Crystals of space group P2/m that contain nitrogen: lattice parameter b and lattice parameter a

This table covers 9 crystals of space group P2/m that contain nitrogen. Its columns give the lattice parameter b and lattice parameter a. The numbers come from LDA calculations run in CP2K 2026.2.

| crystal | b (Å) | a (Å) |
|---|---|---|
| YScInN3 | 3.30 | 5.7189 |
| YScGaInN4 | 3.26 | 5.4450 |
| Y2Sc2AlInN6 | 3.25 | 5.6100 |
| Y2ScAlN4 | 3.21 | 5.5725 |
| Y2AlGaN4 | 3.21 | 5.3856 |
| YScGa2N4 | 3.17 | 5.2911 |
| YScAlN3 | 3.16 | 5.4725 |
| Sc8AlInN10 | 3.13 | 5.4290 |
| ScGa2InN4 | 3.11 | 5.3253 |

There is a tendency in the table. Crystals with a larger lattice parameter b generally show a larger lattice parameter a. It holds for most crystals, but not necessarily for all. Be careful with this trend. For Y2AlGaN4, the lattice parameter b is 3.21 Å and the lattice parameter a is 5.3856 Å. For YScAlN3, the lattice parameter b is 3.16 Å and the lattice parameter a is 5.4725 Å. Here the larger lattice parameter b comes with a lattice parameter a that is smaller. Let us start with the lattice parameter a. YScInN3 has the largest lattice parameter a in the table, at 5.7189 Å. YScGa2N4 has the smallest, at 5.2911 Å.